# Density and formation energy of crystals of space group P4/mmm that contain iron

For 13 crystals of space group P4/mmm that contain iron, the table gives density and formation energy as calculated with LDA in VASP 6.6.1.

| crystal | density (g/cm³) | formation energy (eV/atom) |
|---|---|---|
| Fe2Pd4SiGe | 10.11 | −0.235 |
| CrAl2Fe | 5.55 | −0.194 |
| Mn2Fe5Co3 | 9.06 | 0.079 |
| MnFe3 | 8.91 | 0.047 |
| ScTa2Fe | 11.90 | 0.028 |
| Zr2HfFe | 9.67 | −0.118 |
| SrFe2PbO6 | 7.81 | −1.933 |
| Fe2Ni4SiGe | 8.74 | −0.278 |
| Ta2MnFe | 14.51 | −0.242 |
| FeCo2Ni | 9.52 | −0.007 |
| Fe2Ni2Pd5Si | 10.34 | −0.049 |
| Mn2FeNi | 9.42 | −0.028 |
| Fe2Ni2Ir5Si | 16.58 | −0.093 |

Comparing the formation energy with the density row by row gives no clear pattern. Fe2Ni2Ir5Si shows the highest density here (16.58 g/cm³), CrAl2Fe the lowest (5.55 g/cm³).

LDA usually gives volumes slightly smaller than measured, and so densities slightly too high. Calculations of this kind do not show whether all of these crystals can be made, and some of them exist only on paper.